Below are 13 films with (100) faces. The mean nearest-neighbour distance and surface energy in the table come from PET-OMat-S calculations run in UPET 0.3.1.

| crystal | crystal structure | film | mean nearest-neighbour distance (Å) | surface energy (J/m²) |
|---|---|---|---|---|
| Ni4SiGe(100) | Pmn2_1 | 5.6 Å | 2.335 | 1.8 |
| VAl3(100) | I4/mmm | 3.8 Å | 2.618 | 1.8 |
| Hf4N3(100) | I4/mmm | 6.8 Å | 2.210 | 1.6 |
| TaSiAs(100) | P4/nmm | 3.5 Å | 2.504 | 1.4 |
| TaAsP(100) | C2/m | 8.0 Å | 2.522 | 1.2 |
| TiAl4Cu(100) | P4/nmm | 6.0 Å | 2.521 | 1.1 |
| LiNiP(100) | P4/nmm | 5.6 Å | 2.311 | 0.9 |
| Al5As2P3(100) | Imm2 | 4.0 Å | 2.334 | 0.6 |
| CaPd2As2(100) | I4/mmm | 4.4 Å | 2.534 | 0.6 |
| NbVO4(100) | I-4m2 | 3.9 Å | 1.930 | 0.6 |
| Co5Si3Ge2(100) | C2/m | 17.9 Å | 2.336 | 0.5 |
| Ga2SeS(100) | Pmn2_1 | 9.3 Å | 2.340 | 0.5 |
| CuSe2(100) | Pnnm | 7.6 Å | 2.383 | 0.4 |

A close match in mean nearest-neighbour distance does not mean a close surface energy. Ni4SiGe(100) and Al5As2P3(100) have 2.335 Å and 2.334 Å, but 1.8 J/m² and 0.6 J/m². Sorting by mean nearest-neighbour distance does not put the surface energy in any recognizable order.